For this sheet I ran PBE+D3(BJ) calculations in GPAW 26.7.0 on 11 crystals of space group Pm that contain selenium. The table gives the resulting volume per atom, lattice parameter b and density. Unlike the other columns, the mean atomic mass comes from the formula and not from any calculation.

| crystal | mean atomic mass (u) | volume per atom (Å³) | b (Å) | density (g/cm³) |
|---|---|---|---|---|
| BiSb3Te3Se3 | 119.4 | 29.276 | 4.1734 | 6.77 |
| In8Te2Se3S3 | 94.2 | 29.527 | 4.0410 | 5.30 |
| Sb4TeSe3S2 | 91.6 | 26.230 | 4.0141 | 5.80 |
| ZrTiSe2S2 | 60.2 | 21.107 | 3.5558 | 4.74 |
| WMo3Te7Se | 120.3 | 23.648 | 3.4412 | 8.45 |
| W4Te5Se3 | 134.2 | 22.976 | 3.3992 | 9.70 |
| TaW3Se6S2 | 105.9 | 19.461 | 3.2813 | 9.03 |
| NbW3Se6S2 | 98.5 | 19.416 | 3.2796 | 8.43 |
| NbW3Se5S3 | 94.6 | 19.184 | 3.2680 | 8.19 |
| VW3Se6S2 | 95.0 | 18.943 | 3.2449 | 8.33 |
| ReW3Se6S2 | 106.3 | 19.017 | 3.2184 | 9.28 |

In most cases, the crystal with the larger lattice parameter b also has the larger volume per atom. The tendency does not hold for BiSb3Te3Se3 and In8Te2Se3S3: although the lattice parameter b of BiSb3Te3Se3 (4.1734 Å) is larger than that of In8Te2Se3S3 (4.0410 Å), the volume per atom of BiSb3Te3Se3 (29.276 Å³) is smaller than that of In8Te2Se3S3 (29.527 Å³).